Shear modulus and band gap of crystals of space group Fd-3m

Calculated values of shear modulus and band gap are reported here for 8 crystals of space group Fd-3m. They were obtained with SIESTA at the LDA level.

```
crystal,shear modulus (GPa),band gap (eV)
CsAlO2,48,4.633
LiGa,36,0.000
KAlO2,34,2.940
Nb,48,0.000
TiO2,17,3.306
Co3N4,73,0.000
RbAlO2,42,3.445
Si3N4,264,3.304
```

In the series KAlO2 2.940 eV, RbAlO2 3.445 eV, CsAlO2 4.633 eV, only one element is replaced by the next heavier member of its group, and the band gap grows with every substitution. The shear modulus and the band gap do not appear to be correlated in any obvious way for these crystals. Of the crystals listed, 4 contain oxygen. Their band gap averages 3.581 eV, whereas the remaining crystals average 0.826 eV.